Calculations with PBE in Quantum ESPRESSO 7.5 gave the c-axis Drude plasma energy and density of states near the Fermi level of 14 elemental crystals, which the table reports.

```
crystal        c-axis Drude plasma energy (eV)  DOS within 0.2 eV of the Fermi level (states/eV per atom)
Ti (P6/mmm)                                3.0                                                        1.0
Ti (hcp)                                   3.8                                                        1.1
Zr (hcp)                                   4.2                                                        1.0
Hf (hcp)                                   4.3                                                        0.8
Sc (hcp)                                   4.9                                                        2.0
Y (hcp)                                    5.0                                                        2.0
Co (hcp)                                   6.9                                                        0.9
Sn (I4_1/amd)                              8.2                                                        0.5
Pb (hcp)                                   8.6                                                        0.6
Ag (hcp)                                   8.9                                                        0.3
In (I4/mmm)                                9.9                                                        0.5
Si (I4_1/amd)                             10.7                                                        0.4
Al (P6/mmm)                               11.9                                                        0.4
Al (I4_1/amd)                             13.2                                                        0.5
```

The c-axis Drude plasma energy is highest for Al (I4_1/amd), at 13.2 eV, and lowest for Ti (P6/mmm), at 3.0 eV. As a tendency, the crystals with the higher densities of states near the Fermi level have the lower c-axis Drude plasma energies. Al (I4_1/amd) and Ag depart from this tendency. The density of states near the Fermi level of Al (I4_1/amd) is higher (0.5 states/eV per atom against 0.3 states/eV per atom), but its c-axis Drude plasma energy is higher (13.2 eV against 8.9 eV).